Yttrium vacancies: maximum gap near the Fermi level and maximum atomic spin moment

This table holds calculated values of the maximum gap near the Fermi level and maximum atomic spin moment for 7 yttrium vacancies. All calculations used PBE and were run in SIESTA. The geometries used here come from an earlier relaxation with PBEsol.

\begin{tabular}{lrrrr}
\hline
crystal & crystal structure & defect & max. gap near the Fermi level (eV) & max. spin moment of an atom (μB) \\
\hline
YTaO4 & P2/c & Y vacancy, cell of 23 atoms & 3.51 & 0.143 \\
LaYAl2O6 & R32 & Y vacancy, cell of 39 atoms & 4.57 & 0.267 \\
YInN2 & R-3m & Y vacancy, cell of 27 atoms & 1.59 & 0.286 \\
LaYO3 & P3m1 & Y vacancy, cell of 29 atoms & 4.09 & 0.383 \\
LaLuY2O6 & Pm & Y vacancy (4-fold site), cell of 29 atoms & 3.45 & 0.489 \\
LuYF6 & P2/m & Y vacancy, cell of 31 atoms & 5.62 & 0.604 \\
YScO3 & C2/m & Y vacancy, cell of 29 atoms & 3.32 & 0.621 \\
\hline
\end{tabular}

The maximum atomic spin moment does not follow the maximum gap near the Fermi level in any clear way in this set. Although the maximum gap near the Fermi level of the Y vacancy in YTaO4 (3.51 eV) is close to that of the Y vacancy in LaLuY2O6 (3.45 eV), their maximum atomic spin moment differs clearly, 0.143 μB for the Y vacancy in YTaO4 and 0.489 μB for the Y vacancy in LaLuY2O6. The maximum gap near the Fermi level ranges from 1.59 eV for the Y vacancy in YInN2 to 5.62 eV for the Y vacancy in LuYF6.